Comparison of crystals that contain gallium by Young's modulus and bulk modulus

We calculated the Young's modulus and bulk modulus for 20 crystals that contain gallium using PET-OMat-S in UPET 0.3.1, and the results are gathered in the table.

| crystal | Young's modulus (GPa) | bulk modulus (GPa) |
|---|---|---|
| AlGa2In3Te4S4 (Pm) | 18 | 35.35 |
| AlGa5Bi6 (Cm) | 49 | 36.03 |
| GaIn4Sb3P2 (R3m) | 56 | 43.32 |
| GaIn2Sb2P (P3m1) | 58 | 43.77 |
| AlGaInSb3 (Cm) | 59 | 42.30 |
| Ga2InSb2As (Imm2) | 66 | 45.39 |
| Ga4In4SbAs5P2 (Fmm2) | 76 | 53.22 |
| Al2Ga3Sb3N2 (Cm) | 76 | 71.21 |
| GaIn2AsP2 (Cm) | 81 | 57.49 |
| AlGa4InAs6 (P3m1) | 85 | 57.30 |
| AlGa3SbAs3 (Pm) | 87 | 55.21 |
| AlGa4InAs6 (Cm) | 88 | 58.86 |
| Sr2GaAsN4 (P4mm) | 96 | 104.44 |
| Al2Ga3In3P8 (C2) | 102 | 70.78 |
| Ga3Fe3Co4Ni2 (P-3m1) | 125 | 175.87 |
| Y2Al3GaN6 (P1) | 194 | 158.60 |
| AlGa3In2N6 (Pm) | 213 | 147.89 |
| Mn3Ga2Co3N2 (Pmmm) | 213 | 165.36 |
| Al2GaIn2N5 (Imm2) | 217 | 151.13 |
| Sc2AlGaN4 (C2/m) | 286 | 202.76 |

Of all entries, Sc2AlGaN4 has the highest bulk modulus (202.76 GPa) and AlGa2In3Te4S4 has the lowest bulk modulus (35.35 GPa). Crystals with a higher Young's modulus tend to have a higher bulk modulus as well, though the trend has exceptions. The trend does not hold for AlGa3SbAs3 compared with Al2Ga3Sb3N2. Although AlGa3SbAs3 has the higher Young's modulus, 87 GPa against 76 GPa, its bulk modulus of 55.21 GPa is lower than the 71.21 GPa of Al2Ga3Sb3N2. A mean bulk modulus of 143.06 GPa is found for the 7 crystals that contain nitrogen, against 59.61 GPa for the remaining ones.

Not every crystal here has been made, and these calculations cannot tell which ones can be. Some exist only on paper.